# Overview of the calculated surface energy, mean nearest-neighbour distance and ionisation energy of films that contain gallium

For 14 films that contain gallium, the surface energy, mean nearest-neighbour distance and ionisation energy were calculated with PBE. The calculations were performed with VASP 6.6.1, and the results are collected in the table.

```
crystal,crystal structure,film,surface energy (J/m²),mean nearest-neighbour distance (Å),ionisation energy (eV)
GaInAsN(11-20),P3m1,3.7 Å,-0.13,2.0961,5.1
GaAlP2(100),P-4m2,13.6 Å,0.82,2.3635,5.5
AlGa2P2N(010),Cm,5.5 Å,0.85,2.0562,5.4
Al3Ga2Sb4As(100),Imm2,4.3 Å,0.43,2.5888,5.0
MgGaInO4(11-20),R3m,8.5 Å,1.09,1.9759,6.0
AlGaAsN(11-20),P3m1,5.4 Å,0.36,2.0154,5.1
ScGaN2(010),Pmmn,4.5 Å,0.81,2.1434,4.1
ScAl2GaN4(110),P4mm,4.3 Å,0.96,2.0241,4.2
AlGaPN(11-20),P3m1,5.2 Å,0.60,2.0003,5.4
Ga2AsN(11-20),P3m1,3.6 Å,0.02,2.0030,5.3
AlGa4SbAs4(100),Imm2,4.1 Å,0.44,2.4515,4.9
Ga2PN(11-20),R3m,5.3 Å,0.65,2.0305,5.2
Ga3InAs4(010),Cm,6.2 Å,0.46,2.4962,5.3
Al3GaSb3As(11-20),R3m,6.5 Å,0.54,2.6061,4.9
```

With 1.09 J/m², MgGaInO4(11-20) has the highest surface energy of all crystals in the table, whereas the surface energy of GaInAsN(11-20) is lowest, at -0.13 J/m². For the crystals in the table, the ionisation energy gives no clear indication of the surface energy. Averaged over the 7 crystals that contain arsenic, the surface energy is 0.30 J/m². For the other crystals, the average is 0.83 J/m².